## Calculated effective electron mass and effective hole mass of crystals of three elements

The calculations cover 9 crystals of three elements. They were run with PBE+rVV10L in VASP. The table collects the resulting effective electron mass and effective hole mass. These calculations use structures that were relaxed with PBE.

```
crystal   structure  electron mass (mₑ)  hole mass (mₑ)
ScNbO4         Cmmm                 0.8            2.22
La2MgO4      I4/mmm                 0.6            1.88
Si3SnC4       P-43m                 0.6            0.60
Sc3In2N5       R-3m                 0.6            0.41
Zn6SeS5        P3m1                 0.2            0.41
Cd6SeS5        P3m1                 0.1            0.34
Cd2SeS        P-4m2                 0.1            0.19
Ga5InP6          Cm                 0.1            0.19
ZnCdTe2         R3m                 0.1            0.14
```

Crystals with a larger effective hole mass mostly have a larger effective electron mass as well. This is a tendency, not a strict rule. Consider the 3 crystals that contain cadmium. Their effective hole mass averages 0.22 mₑ. For all other crystals, the average is 0.95 mₑ. The effective hole mass is largest for ScNbO4 (2.22 mₑ). It is smallest for ZnCdTe2 (0.14 mₑ).